## Computed defect formation energy and maximum shift of a host atom of oxygen interstitials

We run MACE-MPA-0 calculations in MACE on 9 oxygen interstitials and collect their defect formation energy and maximum shift of a host atom in the table below.

```
crystal,crystal structure,defect,defect formation energy (eV),max. shift of a host atom (Å)
Sc2AlN3,Cmcm,"O interstitial, cell of 25 atoms",-1.407,2.6
BaCd2SeC,P3m1,"O interstitial, −1% biaxial strain in the (0001) plane, cell of 31 atoms",-4.138,0.6
Ti2Al5,R-3m,"O interstitial, cell of 29 atoms",-5.639,0.0
IrSnO4,I4_1md,"O interstitial, cell of 25 atoms",1.987,0.8
CsO2,I4/mmm,"O interstitial, −2% biaxial strain in the (001) plane, cell of 25 atoms",1.764,0.4
Ti4C3N,Pm-3m,"O interstitial, cell of 33 atoms",1.355,0.2
Hf2GeSnO8,Immm,"O interstitial, cell of 37 atoms",1.658,0.6
YSc2AlN4,R3m,"O interstitial, cell of 33 atoms",0.736,0.4
BaSr2Ti3O9,P4/mmm,"O interstitial, cell of 31 atoms",4.175,0.5
```

Of all these crystals, the O interstitial in Ti2Al5 shows the lowest defect formation energy at −5.639 eV, while the O interstitial in BaSr2Ti3O9 reaches 4.175 eV, the highest defect formation energy here. In this table, maximum shift of a host atom and defect formation energy don't track each other in any clear way. Among these crystals, 4 contain oxygen. Their defect formation energy averages 2.396 eV, compared with −1.819 eV for the others.

The defect energies we give are for neutral defects, with atoms exchanged with the pure elements.